For 8 crystals of three elements, the effective electron mass and band gap were calculated with PW91, using VASP. The results are collected in the table that follows. The geometries were not optimised in these calculations but taken from an earlier relaxation with PBEsol. No calculation was needed for the mean atomic mass, which is fixed by the composition of each crystal.

```
crystal   structure  electron mass (mₑ)  band gap (eV)  mean atomic mass (u)
CaSeO4       P6_222               0.593            3.9                  30.5
Si2CO6         C222               0.551            6.0                  18.2
Na2Li3F5     I4/mmm               0.800            7.1                  16.2
GaAuS2         R-3m               0.252            0.6                  82.7
VGaC2        P6_3mc               0.631            0.4                  36.2
GaAlAs2          Cm               0.072            1.1                  61.6
LiGaS2        P-3m1               0.390            1.4                  35.2
SnSiO4         C2/m               0.568            2.7                  35.1
```

The largest band gap in the table belongs to Na2Li3F5 (7.1 eV), the smallest to VGaC2 (0.4 eV). The table points to an inverse tendency: the mean atomic mass mostly declines as the band gap grows. The tendency does not hold everywhere. For GaAuS2, the band gap is 0.6 eV, above the 0.4 eV of VGaC2, but the mean atomic mass of GaAuS2, 82.7 u, is higher than that of VGaC2, 36.2 u. Averaged over the 4 crystals that contain gallium, the band gap is 0.9 eV. For the remainder, the average is 4.9 eV.